Listed: minimum direct gap and effective electron mass of 7 crystals of space group P-6m2, computed with PBEsol in GPAW. A separate PBE relaxation preceded these calculations. The mean atomic mass column is fixed by composition and is not a result of the calculations.

```
crystal    minimum direct gap (eV)  mean atomic mass (u)  electron mass (mₑ)
Be2GaN2Cl                     1.09                    25                 0.7
Be2InN2Cl                     0.79                    33                 0.2
LaBe2N2Cl                     1.40                    37                 0.7
LuBe2N2Cl                     1.55                    43                 0.9
La2ScAlO6                     3.27                    45                 1.0
Lu2ScAlO6                     2.83                    52                 0.9
ScAlBi2O6                     1.49                    59                 0.3
```

Where the minimum direct gap is larger, the effective electron mass is usually larger as well. The trend is not followed by ScAlBi2O6 and Be2GaN2Cl. The minimum direct gap of ScAlBi2O6 is larger (1.49 eV, against 1.09 eV for Be2GaN2Cl), while the effective electron mass of ScAlBi2O6, at 0.3 mₑ, is smaller than the 0.7 mₑ of Be2GaN2Cl. At 1.0 mₑ, the effective electron mass of La2ScAlO6 is the largest in the table. The smallest is that of Be2InN2Cl, at 0.2 mₑ.